# Calculated band gap, electron affinity and ionisation energy of sheets that contain oxygen

We calculated the band gap, electron affinity and ionisation energy of 9 sheets that contain oxygen with r2SCAN+rVV10 as implemented in VASP, and the table that follows reports the values obtained. Before these calculations, the crystal structures had been relaxed with rev-vdW-DF2.

| crystal | form | band gap (eV) | electron affinity (eV) | ionisation energy (eV) |
|---|---|---|---|---|
| MoO3 | 2 layers | 1.97 | 6.864 | 8.8 |
| NiPtO4 | 2 layers | 0.64 | 7.060 | 7.7 |
| PbC2O4 | 2 layers | 3.23 | 2.732 | 6.0 |
| HfSnO3 | single layer | 3.97 | 1.854 | 5.8 |
| VClO | 2 layers | 0.16 | 5.441 | 5.6 |
| GePbO2 | single layer | 2.70 | 2.173 | 4.9 |
| SnO | 2 layers | 1.32 | 3.457 | 4.8 |
| PbO | 5 layers | 1.74 | 2.557 | 4.3 |
| NiH2O2 | 2 layers | 1.96 | 0.941 | 2.9 |

The electron affinity spans a range from 0.941 eV for NiH2O2 up to 7.060 eV for NiPtO4. Crystals with a higher ionisation energy tend to have a larger electron affinity as well, although the trend is not strict. An exception to the trend appears when HfSnO3 is compared with SnO. The ionisation energy of HfSnO3, 5.8 eV, is higher than that of SnO, 4.8 eV, and still its electron affinity is smaller, 1.854 eV against 3.457 eV.